8 crystals of two elements listed. Their Fermi velocity, mean nearest-neighbour distance and density were calculated with r2SCAN+rVV10, run in the unnamed plane-wave code. Mean atomic mass is not a calculated result. It follows from the formula.

```
crystal    structure  mean Fermi velocity (×10⁵ m/s)  mean nearest-neighbour distance (Å)  density (g/cm³)  mean atomic mass (u)
BeNi       CsCl type                           4.333                                2.237              6.5                    34
NiB             Cmcm                           5.138                                1.931              7.4                    35
TiAl          P4/nmm                           3.654                                2.756              3.8                    37
Se2C       CdI2 type                           6.227                                2.250              5.6                    57
InGe     zinc blende                           7.253                                2.649              5.4                    94
CdAg       CsCl type                          16.196                                2.876             10.0                   110
InPd            R-3m                           8.713                                2.780             10.3                   111
BiI      zinc blende                           3.693                                3.222              5.4                   168
```

Largest value of Fermi velocity is for CdAg (16.196 ×10⁵ m/s). Smallest is for TiAl (3.654 ×10⁵ m/s). Crystals with a higher density mostly have a higher Fermi velocity too. Not without exceptions. BeNi and InGe go against this. Density: 6.5 g/cm³ for BeNi, 5.4 g/cm³ for InGe. Fermi velocity: 4.333 ×10⁵ m/s for BeNi, 7.253 ×10⁵ m/s for InGe. So BeNi has the higher density but the lower Fermi velocity.